**Table of density, maximum zone-centre phonon frequency without LO shift and Debye temperature for crystals that contain sulfur**

The table lists the density, maximum zone-centre phonon frequency without LO shift and Debye temperature of 15 crystals that contain sulfur, calculated with PET-MAD-S 1.6 in UPET 0.3.1. The formula alone determines the mean atomic mass given in the table.

```json
[
  {"crystal": "KMg2GaS4 (I-42m)", "density (g/cm³)": 2.535, "max. phonon at Γ, no LO shift (cm⁻¹)": 354.05, "elastic Debye temperature (K)": 298, "mean atomic mass (u)": 35.71},
  {"crystal": "MgZn4S5 (I-4m2)", "density (g/cm³)": 3.675, "max. phonon at Γ, no LO shift (cm⁻¹)": 404.01, "elastic Debye temperature (K)": 354, "mean atomic mass (u)": 44.61},
  {"crystal": "Mg2Cu4Se3S3 (P3m1)", "density (g/cm³)": 4.318, "max. phonon at Γ, no LO shift (cm⁻¹)": 371.73, "elastic Debye temperature (K)": 249, "mean atomic mass (u)": 52.99},
  {"crystal": "MgZn3HgS5 (R3m)", "density (g/cm³)": 4.509, "max. phonon at Γ, no LO shift (cm⁻¹)": 393.83, "elastic Debye temperature (K)": 282, "mean atomic mass (u)": 58.13},
  {"crystal": "Ta2S5 (Pbam)", "density (g/cm³)": 4.651, "max. phonon at Γ, no LO shift (cm⁻¹)": 498.55, "elastic Debye temperature (K)": 186, "mean atomic mass (u)": 74.60},
  {"crystal": "Zn4CdSe2S3 (R3m)", "density (g/cm³)": 4.750, "max. phonon at Γ, no LO shift (cm⁻¹)": 333.19, "elastic Debye temperature (K)": 282, "mean atomic mass (u)": 62.81},
  {"crystal": "MgHgS2 (P3m1)", "density (g/cm³)": 4.911, "max. phonon at Γ, no LO shift (cm⁻¹)": 327.21, "elastic Debye temperature (K)": 211, "mean atomic mass (u)": 72.25},
  {"crystal": "AlAuS3 (Cc)", "density (g/cm³)": 5.198, "max. phonon at Γ, no LO shift (cm⁻¹)": 441.99, "elastic Debye temperature (K)": 278, "mean atomic mass (u)": 64.03},
  {"crystal": "SrAu2SiS4 (I222)", "density (g/cm³)": 5.597, "max. phonon at Γ, no LO shift (cm⁻¹)": 492.57, "elastic Debye temperature (K)": 160, "mean atomic mass (u)": 79.74},
  {"crystal": "Sn3Se2S (Immm)", "density (g/cm³)": 5.697, "max. phonon at Γ, no LO shift (cm⁻¹)": 162.45, "elastic Debye temperature (K)": 188, "mean atomic mass (u)": 91.02},
  {"crystal": "Cd2Hg5S7 (R3m)", "density (g/cm³)": 6.643, "max. phonon at Γ, no LO shift (cm⁻¹)": 285.34, "elastic Debye temperature (K)": 153, "mean atomic mass (u)": 103.73},
  {"crystal": "Hf2Pt2SeS7 (Cm)", "density (g/cm³)": 6.647, "max. phonon at Γ, no LO shift (cm⁻¹)": 336.39, "elastic Debye temperature (K)": 227, "mean atomic mass (u)": 87.54},
  {"crystal": "Hg6Te5S (P-4m2)", "density (g/cm³)": 7.661, "max. phonon at Γ, no LO shift (cm⁻¹)": 202.73, "elastic Debye temperature (K)": 134, "mean atomic mass (u)": 156.13},
  {"crystal": "Pb6TeSe2S3 (C2/m)", "density (g/cm³)": 7.682, "max. phonon at Γ, no LO shift (cm⁻¹)": 188.35, "elastic Debye temperature (K)": 182, "mean atomic mass (u)": 135.41},
  {"crystal": "Au2S (Pn-3m)", "density (g/cm³)": 9.504, "max. phonon at Γ, no LO shift (cm⁻¹)": 367.61, "elastic Debye temperature (K)": 88, "mean atomic mass (u)": 142.00}
]
```

The highest Debye temperature in the table belongs to MgZn4S5 (354 K), the lowest to Au2S (88 K). Debye temperature and mean atomic mass tend to move in opposite directions in this table.

An exception: Zn4CdSe2S3, with Debye temperature 282 K, has a mean atomic mass of 62.81 u, while Mg2Cu4Se3S3, with Debye temperature 249 K, has 52.99 u. So Zn4CdSe2S3 has the higher Debye temperature, but its mean atomic mass is higher. Sn3Se2S and SrAu2SiS4 also break the trend. Sn3Se2S has the higher Debye temperature, 188 K against 160 K, yet its mean atomic mass is higher than that of SrAu2SiS4, 91.02 u against 79.74 u. Mean Debye temperature: 306 K for the 3 crystals that contain zinc, 196 K for the rest.